**Calculated mean nearest-neighbour distance and lattice parameter b for crystals of space group P2/m**

The table lists 14 crystals of space group P2/m together with their mean nearest-neighbour distance and lattice parameter b, as calculated with LDA in GPAW.

```
crystal,mean nearest-neighbour distance (Å),b (Å)
ReMoSe2C2,2.1592,3.06
TaNbC,2.1621,3.08
ScInSeO2,2.1435,3.35
AlCdS2Cl,2.4117,3.42
HfPtS4,2.4173,3.56
ScCdS2Cl,2.5140,3.58
HfSeS,2.5525,3.61
CoPtMo2Si8,2.3613,3.69
SnSeS,2.6093,3.71
ScAgI4,2.8529,4.07
CeAlGaCu3,2.5571,4.09
NaSbTeSe,2.9444,4.19
AgMo3,2.5948,4.36
NbWMo2,2.7118,4.43
```

NbWMo2 comes out on top for lattice parameter b with 4.43 Å, while ReMoSe2C2 sits at the bottom with 3.06 Å. As a rough rule here, the larger the mean nearest-neighbour distance, the larger the lattice parameter b. ScAgI4 and AgMo3 go against this. The mean nearest-neighbour distance of ScAgI4 is larger (2.8529 Å versus 2.5948 Å), but its lattice parameter b, 4.07 Å, is smaller than the 4.36 Å of AgMo3.